In the table that follows, 11 crystals of three elements are listed together with their minimum optical phonon frequency, maximum zone-centre phonon frequency without LO shift, volume per atom and formation energy, as calculated with PBEsol in VASP.

| crystal | min. optical phonon at Γ (cm⁻¹) | max. phonon at Γ, no LO shift (cm⁻¹) | volume per atom (Å³) | formation energy (eV/atom) |
|---|---|---|---|---|
| HfTiO4 (P-42_1m) | 74.62 | 800.6 | 11.3 | -3.3696 |
| Ti3CN2 (Immm) | 251.58 | 660.4 | 9.5 | -1.6406 |
| MgZnO2 (P4mm) | 98.39 | 613.2 | 9.6 | -2.1066 |
| AlBSb2 (P-4m2) | 72.32 | 518.5 | 23.3 | 0.3130 |
| Mg2SiS4 (spinel) | 101.81 | 465.6 | 18.5 | -1.0500 |
| K2PtS2 (Immm) | 87.83 | 351.4 | 23.6 | -0.9670 |
| La2Br3F3 (P-6) | 54.03 | 343.1 | 21.3 | -3.1149 |
| ZnHg3S4 (Amm2) | 19.86 | 300.9 | 23.8 | -0.3115 |
| InCu4Sn (F-43m) | 50.64 | 282.5 | 14.9 | -0.0077 |
| Ge2TeS (Cm) | 61.64 | 208.9 | 22.8 | -0.1609 |
| NaInTe2 (R-3m) | 58.79 | 161.9 | 29.7 | -0.5139 |

The largest volume per atom in the table is found for NaInTe2 (29.7 Å³), and the smallest volume per atom for Ti3CN2 (9.5 Å³). The maximum zone-centre phonon frequency without LO shift and the volume per atom are broadly related in the opposite sense, a higher maximum zone-centre phonon frequency without LO shift usually going with a smaller volume per atom. Comparison of AlBSb2 with InCu4Sn shows a departure from this pattern. The maximum zone-centre phonon frequency without LO shift of AlBSb2 is higher (518.5 cm⁻¹ compared with 282.5 cm⁻¹), whereas its volume per atom is larger (23.3 Å³ compared with 14.9 Å³).